### Calculated values: band gaps of crystals of two elements

For 8 crystals of two elements I calculated band gaps with PBE0. The runs were done in Quantum ESPRESSO, and the results are in the table. Geometries come from an earlier relaxation with PBEsol. The mean atomic mass is not a calculated result. It follows directly from the formula.

```
crystal             mean atomic mass (u)  band gap (eV)
B2O3 (P3_121)                       13.9            9.2
BeS (wurtzite)                      20.5            5.4
BP (zinc blende)                    20.9            2.6
TiO2 (Pbcn)                         26.6            5.0
ZnS (zinc blende)                   48.7            4.1
NaBr (rock salt)                    51.4            6.0
BaF2 (fluorite)                     58.4            9.6
CsBr (zinc blende)                 106.4            5.8
```

The largest band gap in the table belongs to BaF2 (9.6 eV), the smallest to BP (2.6 eV). There is no discernible trend of mean atomic mass with band gap among these entries.